## Table of bulk modulus, volume per atom and density for elemental crystals

This table covers 7 elemental crystals. For each one it gives the bulk modulus, volume per atom and density. We calculated these with ADP, using LAMMPS 22 Jul 2025.

```
crystal     bulk modulus (GPa)  volume per atom (Å³)  density (g/cm³)
Zr (hcp)                 99.04                  23.1            6.544
Zr (fcc)                124.80                  23.4            6.478
Cu (fcc)                139.72                  11.8            8.935
Nb (bcc)                153.21                  17.7            8.704
Ni (hcp)                158.34                  10.9            8.902
Nb (Fd-3m)              163.48                  18.7            8.262
Ni (fcc)                181.16                  10.9            8.939
```

There is a trend in the table. Crystals with a higher density tend to have a smaller volume per atom. Cu does not fit the trend when compared with Ni (hcp). It has the higher density of the two (8.935 g/cm³ and 8.902 g/cm³). However, its volume per atom is larger (11.8 Å³ and 10.9 Å³). I used a simple rule for density. It is the mean atomic mass over the volume per atom. With u and Å³, a factor of 1.6605 converts it to g/cm³.